Mean nearest-neighbour distance, minimum direct gap, formation energy and density for crystals of three elements

The table lists mean nearest-neighbour distance, minimum direct gap, formation energy and density for 11 crystals of three elements, calculated with PBEsol in GPAW.

```
crystal   structure  mean nearest-neighbour distance (Å)  minimum direct gap (eV)  formation energy (eV/atom)  density (g/cm³)
HfSiO4        I-4m2                               1.8370                      4.0                      -2.942             6.57
CdTiO3          R3c                               1.9417                      2.5                      -2.295             6.17
TaNb3N4          C2                               2.2018                      0.6                      -1.358            10.08
Li3SbS3         R-3                               2.4767                      2.1                      -0.941             2.87
SrMg2Bi2      P-3m1                               3.0255                      0.6                      -0.621             5.87
NaTlS2         R-3m                               2.7529                      1.0                      -0.582             5.54
Sr2FeH6       Fm-3m                               1.8305                      1.2                      -0.578             3.97
Al5SbP4         I-4                               2.3992                      1.6                      -0.463             2.88
ZnAu2O4      I4_1/a                               2.0335                      1.2                      -0.421            10.34
KCdP         P4/nmm                               2.9066                      0.6                      -0.365             4.06
CdHg2Se3         C2                               2.5546                      0.7                      -0.300             8.25
```

The mean nearest-neighbour distance and the minimum direct gap tend to move in opposite directions: a larger mean nearest-neighbour distance mostly comes with a smaller minimum direct gap. NaTlS2 does not fit this trend. Its mean nearest-neighbour distance is larger than that of TaNb3N4 (2.7529 Å against 2.2018 Å), yet its minimum direct gap is larger (1.0 eV against 0.6 eV). A further exception: Li3SbS3 has a larger mean nearest-neighbour distance than Sr2FeH6, 2.4767 Å against 1.8305 Å, but its minimum direct gap is larger, 2.1 eV against 1.2 eV. Mean nearest-neighbour distance ranges from 1.8305 Å for Sr2FeH6 to 3.0255 Å for SrMg2Bi2. HfSiO4 and Sr2FeH6 have nearly the same mean nearest-neighbour distance, 1.8370 Å and 1.8305 Å, but their minimum direct gap differs clearly: 4.0 eV against 1.2 eV.